Outward shift of the neighbours, gap between filled and empty levels and defect formation energy of point defects in crystals that contain zinc

A table of 6 point defects in crystals that contain zinc is given below, with the outward shift of the neighbours, gap between filled and empty levels and defect formation energy of each. These quantities were computed with PBEsol, and VASP 6.6.1 was used for the calculations.

\begin{tabular}{lrrrrr}
\hline
crystal & crystal structure & defect & mean outward shift of neighbours (Å) & gap between filled and empty levels (eV) & defect formation energy (eV) \\
\hline
MgZnO2 & P3m1 & Zn-on-Mg antisite, cell of 36 atoms & 0.010 & 1.60 & 2.44 \\
CdZnS2 & P-4m2 & Zn-on-S antisite, cell of 32 atoms & 0.036 & 0.53 & 3.99 \\
HgZnTe2 & P3m1 & Te-on-Hg antisite, cell of 36 atoms & 0.117 & 0.03 & 1.66 \\
ZnCdSeS & P3m1 & Cd vacancy, cell of 35 atoms & -0.202 & 0.00 & 3.55 \\
Ca2ZnN2 & I4/mmm & N vacancy, cell of 24 atoms & -0.021 & 0.00 & 1.70 \\
ZnCd2Te2Se & P3m1 & Zn vacancy, cell of 23 atoms & -0.174 & 0.00 & 2.19 \\
\hline
\end{tabular}

A larger gap between filled and empty levels mostly goes with a larger outward shift of the neighbours in this table, but not in every case. Not all crystals follow the trend, as the Zn-on-Mg antisite in MgZnO2 and the Te-on-Hg antisite in HgZnTe2 show. The gap between filled and empty levels is larger for the Zn-on-Mg antisite in MgZnO2 (1.60 eV versus 0.03 eV), but the outward shift of the neighbours of the Zn-on-Mg antisite in MgZnO2, 0.010 Å, is smaller than that of the Te-on-Hg antisite in HgZnTe2, 0.117 Å.

The defects are neutral, and their energies are given for atoms exchanged with the pure elements.